Maximum shift of a host atom and gap between filled and empty levels calculated for point defects in crystals that contain molybdenum

The table below gives the maximum shift of a host atom and gap between filled and empty levels for 11 point defects in crystals that contain molybdenum. All values were obtained from r2SCAN+rVV10 calculations carried out in the unnamed plane-wave code.

```
crystal     crystal structure                                                                       defect  max. shift of a host atom (Å)  gap between filled and empty levels (eV)
Mo4Se7S                  P3m1                                             H interstitial, cell of 37 atoms                           0.05                                      0.00
WMo3Te5S3                  Cm                                   Mo vacancy (site 3 of 3), cell of 23 atoms                           1.93                                      0.24
Mo4Te5S3                   Cm                                   Te vacancy (site 3 of 5), cell of 23 atoms                           0.09                                      0.00
MoTeS                      Cm                                             H interstitial, cell of 28 atoms                           0.06                                      0.00
MoTe2                     R3m                                   Te vacancy (site 1 of 2), cell of 35 atoms                           0.16                                      0.60
Mo2SBr2                  Cmcm                             Br-on-S antisite (6-fold site), cell of 30 atoms                           0.15                                      0.00
Mo2TeS3                  P3m1                                    S vacancy (site 1 of 3), cell of 23 atoms                           0.04                                      0.00
MoS2                 P6_3/mmc  S interstitial, +0.75% biaxial strain in the (0001) plane, cell of 25 atoms                           1.02                                      0.54
WMo3Te6Se2               P3m1                            Se-on-Te antisite (site 5 of 6), cell of 36 atoms                           0.07                                      0.42
MoO3                   P2_1/m                                                 Mo vacancy, cell of 31 atoms                           1.73                                      0.69
WMo3Te7S                   Cm                                   Te vacancy (site 3 of 7), cell of 23 atoms                           0.13                                      0.04
```

In general, the maximum shift of a host atom increases with the gap between filled and empty levels, so that a larger gap between filled and empty levels mostly goes along with a larger maximum shift of a host atom. Comparing the Te vacancy in MoTe2 and the Mo vacancy in WMo3Te5S3 shows a deviation from this behaviour, since the Te vacancy in MoTe2 combines a larger gap between filled and empty levels (0.60 eV against 0.24 eV) with a maximum shift of a host atom that is smaller (0.16 Å against 1.93 Å). The same kind of exception also holds for the Se-on-Te antisite in WMo3Te6Se2 and the Br-on-S antisite in Mo2SBr2, where the gap between filled and empty levels of the Se-on-Te antisite in WMo3Te6Se2 (0.42 eV) is larger than that of the Br-on-S antisite in Mo2SBr2 (0.00 eV), although the maximum shift of a host atom of the Se-on-Te antisite in WMo3Te6Se2 (0.07 Å) is smaller than the 0.15 Å of the Br-on-S antisite in Mo2SBr2. The 8 crystals that contain sulfur have a mean gap between filled and empty levels of 0.10 eV, compared with 0.57 eV for the remaining crystals.